For 6 crystals that contain europium, we calculated the net spin moment per atom and bulk modulus with PBEsol, using VASP. The results are collected in the table below.

\begin{tabular}{lrr}
\hline
crystal & net moment per atom (μB) & bulk modulus (GPa) \\
\hline
EuS (rock salt) & 3.45 & 62.48 \\
LaEuO3 (P3m1) & 1.20 & 123.99 \\
EuSe (rock salt) & 3.47 & 52.29 \\
EuB6 (Pm-3m) & 0.97 & 160.25 \\
EuTe (rock salt) & 3.48 & 40.06 \\
EuO (rock salt) & 3.45 & 114.46 \\
\hline
\end{tabular}

The values of the bulk modulus span a range between EuTe, at 40.06 GPa, and EuB6, at 160.25 GPa. The bulk modulus and the net spin moment per atom broadly move in opposite directions: a higher bulk modulus usually goes with a smaller net spin moment per atom. For EuO 114.46 GPa, EuS 62.48 GPa, EuSe 52.29 GPa, EuTe 40.06 GPa, which varies one element down a group of the periodic table, each step lowers the bulk modulus.